The table below lists the surface energy and density of states near the Fermi level of 13 films that contain carbon, all calculated with PBE in FLEUR.

| crystal | crystal structure | film | surface energy (J/m²) | DOS within 0.2 eV of the Fermi level (states/eV per atom) |
|---|---|---|---|---|
| Zr2BC(10-10) | R-3m | 5.8 Å | 3.10 | 0.687 |
| Nb2C(10-10) | CdI2 type | 21.7 Å | 3.04 | 0.584 |
| Hf2TiCN2(10-10) | P-3m1 | 11.0 Å | 2.70 | 0.365 |
| NbC(10-10) | NiAs type | 10.8 Å | 2.50 | 0.500 |
| MoC(10-10) | NiAs type | 5.0 Å | 2.29 | 0.764 |
| TiTaC2(110) | P4/mmm | 11.0 Å | 1.57 | 0.313 |
| TaC(001) | rock salt | 11.2 Å | 1.55 | 0.333 |
| HfNbC2(110) | P4/mmm | 6.9 Å | 1.46 | 0.271 |
| Zr2HfCN2(010) | Immm | 9.2 Å | 1.45 | 0.246 |
| ZrTaC2(110) | P4/mmm | 9.2 Å | 1.40 | 0.230 |
| HfTiCN(110) | P4/mmm | 9.0 Å | 1.29 | 0.258 |
| VC(001) | rock salt | 18.8 Å | 1.20 | 0.566 |
| ZrInCN(110) | P4/mmm | 9.3 Å | 0.77 | 0.213 |

Sorting the crystals by density of states near the Fermi level reveals a general tendency for the surface energy to be higher where the density of states near the Fermi level is higher. A counterexample is provided by VC(001), whose density of states near the Fermi level of 0.566 states/eV per atom is higher than the 0.313 states/eV per atom of TiTaC2(110), while its surface energy of 1.20 J/m² is lower than that of TiTaC2(110), which is 1.57 J/m². The two ends of the range in density of states near the Fermi level are marked by MoC(10-10), with 0.764 states/eV per atom, and by ZrInCN(110), with 0.213 states/eV per atom.